Results for crystals of space group Imm2 that contain nitrogen: mean nearest-neighbour distance and density

For this sheet I ran PBEsol calculations in Quantum ESPRESSO 7.5 on 12 crystals of space group Imm2 that contain nitrogen. The table gives the resulting mean nearest-neighbour distance and density. I did not calculate the mean atomic mass. It is fixed by the chemical formula alone.

| crystal | mean nearest-neighbour distance (Å) | mean atomic mass (u) | density (g/cm³) |
|---|---|---|---|
| Ta2NbN3 | 2.2109 | 83 | 12.9 |
| ZrHf4CN4 | 2.2477 | 87 | 12.5 |
| ZrHf2TiWN5 | 2.1775 | 75 | 11.6 |
| TaVN2 | 2.1201 | 65 | 11.3 |
| HfTiCrN3 | 2.0900 | 53 | 9.0 |
| TiVMoN3 | 2.0553 | 39 | 7.1 |
| In3AsN2 | 2.2359 | 75 | 6.6 |
| Ga3AsN2 | 2.0350 | 52 | 6.0 |
| AlIn2Sb2N | 2.4094 | 86 | 5.8 |
| Al2Ga3Sb3N2 | 2.1604 | 66 | 5.4 |
| Y2Sc2AlPN4 | 2.2053 | 38 | 4.5 |
| Al3AsN2 | 1.9952 | 31 | 3.8 |

In this table AlIn2Sb2N has the largest mean nearest-neighbour distance, 2.4094 Å, and Al3AsN2 the smallest, 1.9952 Å. In most cases, the crystal with the larger mean nearest-neighbour distance also has the higher mean atomic mass. The tendency does not hold for Y2Sc2AlPN4 and TaVN2: although the mean nearest-neighbour distance of Y2Sc2AlPN4 (2.2053 Å) is larger than that of TaVN2 (2.1201 Å), the mean atomic mass of Y2Sc2AlPN4 (38 u) is lower than that of TaVN2 (65 u). A calculation of this type does not tell me whether a crystal can be made, and some of those listed exist only on paper.